**Single layers: effective electron mass, band gap and effective hole mass**

I ran LDA calculations in GPAW for 6 single layers. The table gives their effective electron mass, band gap and effective hole mass. The crystal structures had been relaxed beforehand with r2SCAN, a different method from the one used here.

| crystal | electron mass (mₑ) | band gap (eV) | hole mass (mₑ) |
|---|---|---|---|
| Al8Te4Se3S | 0.401 | 1.58 | 0.23 |
| CdI2 | 0.676 | 2.51 | 1.04 |
| HfSn2Se3S3 | 0.340 | 0.31 | 0.21 |
| Al8Te4SeS3 | 0.417 | 1.27 | 0.22 |
| ZrSn2Se3S3 | 0.389 | 0.32 | 0.21 |
| GeSn2Se3S3 | 0.316 | 0.67 | 0.47 |

Crystals with a larger effective hole mass mostly have a larger band gap as well. It is a tendency, not a strict rule. Compare GeSn2Se3S3 with Al8Te4Se3S. GeSn2Se3S3 has the larger effective hole mass of the two, 0.47 mₑ against 0.23 mₑ. Its band gap is still smaller, 0.67 eV against 1.58 eV.

Averaged over the 3 crystals that contain tin, the band gap is 0.43 eV. For the rest it is 1.79 eV. The largest band gap belongs to CdI2, with 2.51 eV. The smallest belongs to HfSn2Se3S3, with 0.31 eV.